Listed below are 9 crystals that contain bromine with their volume per atom and density, as obtained from r2SCAN+rVV10 calculations in VASP. The column for the mean atomic mass is derived from the chemical formula of each crystal.

| crystal | structure | volume per atom (Å³) | mean atomic mass (u) | density (g/cm³) |
|---|---|---|---|---|
| BePbBr6 | R-3 | 26.74 | 86.95 | 5.4 |
| SrHfBr6 | R-3 | 34.43 | 93.19 | 4.5 |
| PH4Br | F-43m | 10.41 | 19.15 | 3.1 |
| HBr | Cmc2_1 | 21.47 | 40.46 | 3.1 |
| TlBr | CsCl type | 30.89 | 142.14 | 7.6 |
| KBr | rock salt | 35.04 | 59.50 | 2.8 |
| KBr | CsCl type | 30.45 | 59.50 | 3.2 |
| RbBr | rock salt | 40.19 | 82.69 | 3.4 |
| SrHfBr6 | Fm-3m | 43.95 | 93.19 | 3.5 |

Crystals with a higher mean atomic mass tend to have a higher density as well. An exception to this tendency is KBr (rock salt): its mean atomic mass is higher than that of PH4Br (59.50 u against 19.15 u), yet its density is lower (2.8 g/cm³ against 3.1 g/cm³). Density is set by mean atomic mass over volume per atom, and the larger volume per atom of KBr (rock salt) (35.04 Å³ against 10.41 Å³ for PH4Br) more than offsets its heavier atoms. As a result, KBr (rock salt) is the less dense of the two. Among the listed crystals, the density of TlBr is highest and that of KBr (rock salt) is lowest, with 7.6 g/cm³ and 2.8 g/cm³ respectively.